**Table of mean nearest-neighbour distance and formation energy for crystals of three elements**

Below are 9 crystals of three elements with their mean nearest-neighbour distance and formation energy. The values come from calculations with PBEsol, run in Quantum ESPRESSO. The mean atomic mass is fixed by the formula. It is not an output of the calculations.

| crystal | mean nearest-neighbour distance (Å) | mean atomic mass (u) | formation energy (eV/atom) |
|---|---|---|---|
| RbLiAu2 (P4/mmm) | 2.8901 | 121.6 | -0.19 |
| HgSnSe2 (P-4m2) | 2.7262 | 119.3 | -0.12 |
| Co3Cu3Sb2 (P4mm) | 2.5980 | 76.4 | 0.12 |
| SrCa6Ge (P4/mmm) | 3.4761 | 50.1 | -0.10 |
| BaVO3 (cubic perovskite) | 2.1106 | 47.3 | -2.80 |
| TiPdSi4 (R-3m) | 2.4637 | 44.4 | -0.37 |
| LiNbS3 (P4mm) | 2.3266 | 39.2 | -0.85 |
| Sc3InN4 (R-3m) | 2.2425 | 38.2 | -1.52 |
| SrMgO4 (I422) | 1.8079 | 29.3 | -1.56 |

The mean nearest-neighbour distance is largest for SrCa6Ge (3.4761 Å) and smallest for SrMgO4 (1.8079 Å). Crystals with a larger mean nearest-neighbour distance mostly have a higher formation energy too. RbLiAu2 and Co3Cu3Sb2 go against this. The mean nearest-neighbour distance of RbLiAu2 is larger, 2.8901 Å against 2.5980 Å. Yet its formation energy is lower, -0.19 eV/atom against 0.12 eV/atom.